The following table gives shear modulus, elastic constant C11 and elastic constant C44 for 11 crystals that contain silicon. The values were obtained with LDA, as implemented in the unnamed plane-wave code.

| crystal | structure | shear modulus (GPa) | C11 (GPa) | C44 (GPa) |
|---|---|---|---|---|
| Si2Pb3C | I-4m2 | 26.62 | 94.98 | 35 |
| SiGe | zinc blende | 59.50 | 143.76 | 72 |
| SiSn3C4 | P-43m | 106.22 | 256.51 | 140 |
| MnCo2Si | Heusler | 121.49 | 367.18 | 164 |
| Si7SnC8 | F-43m | 168.81 | 370.18 | 217 |
| Si2Sn3C | I-4m2 | 41.98 | 136.97 | 52 |
| LuNbSiGeO8 | I-4m2 | 96.43 | 406.08 | 94 |
| Si2Ge3C | I-4m2 | 66.94 | 191.98 | 81 |
| MoSiC2 | P6_3mc | 105.50 | 389.78 | 78 |
| LaNbSiGeO8 | I-4m2 | 73.74 | 368.55 | 64 |
| Si3SnC4 | P-43m | 153.06 | 345.49 | 197 |

In this set, Si2Pb3C has the lowest elastic constant C44, 35 GPa, and Si7SnC8 the highest, 217 GPa. As a tendency, the elastic constant C44 is higher for the crystals with a higher shear modulus.

The tendency fails for MoSiC2 and LuNbSiGeO8. Although MoSiC2 has the higher shear modulus, 105.50 GPa against 96.43 GPa, its elastic constant C44 of 78 GPa is lower than the 94 GPa of LuNbSiGeO8. Along Si2Ge3C 81 GPa, Si2Sn3C 52 GPa, Si2Pb3C 35 GPa, where a single element moves down its group, the elastic constant C44 drops at each step.